I computed the lattice parameter a and density for 12 crystals of space group P-31m that contain oxygen with MACE-MPA-0, using MACE, and collect the results in the following table. I did not calculate the mean atomic mass. It is fixed by the chemical formula alone.

```
crystal     mean atomic mass (u)  a (Å)  density (g/cm³)
CdAs2O6                    39.81  4.921             5.65
CdCu2SnO4                  52.78  5.861             6.05
HgAs2O6                    49.60  4.955             6.80
LaCrTeO6                   46.06  5.337             5.29
NiAs2O6                    33.84  4.835             5.47
CdSb2O6                    50.21  5.300             6.22
SrAs2O6                    37.05  4.952             4.75
CaSb2O6                    42.18  5.299             5.04
SrTa2O6                    60.61  5.353             6.77
BaCaSb4O12                 47.58  5.336             5.22
ScGaCu2O4                  38.22  5.451             5.15
CaPbSb4O12                 51.46  5.332             5.87
```

Among these crystals, the density of HgAs2O6 is highest, at 6.80 g/cm³, while that of SrAs2O6 is lowest, at 4.75 g/cm³. In most cases, the crystal with the higher mean atomic mass also has the higher density.

The tendency does not hold for CaSb2O6 and NiAs2O6: although the mean atomic mass of CaSb2O6 (42.18 u) is higher than that of NiAs2O6 (33.84 u), the density of CaSb2O6 (5.04 g/cm³) is lower than that of NiAs2O6 (5.47 g/cm³). I find CaSb2O6 less dense than NiAs2O6 despite its heavier atoms. This follows from the room each atom occupies, 13.89 Å³ in CaSb2O6 against 10.27 Å³ in NiAs2O6.

Whether all of these crystals can be made is not something these calculations show, and some exist only on paper.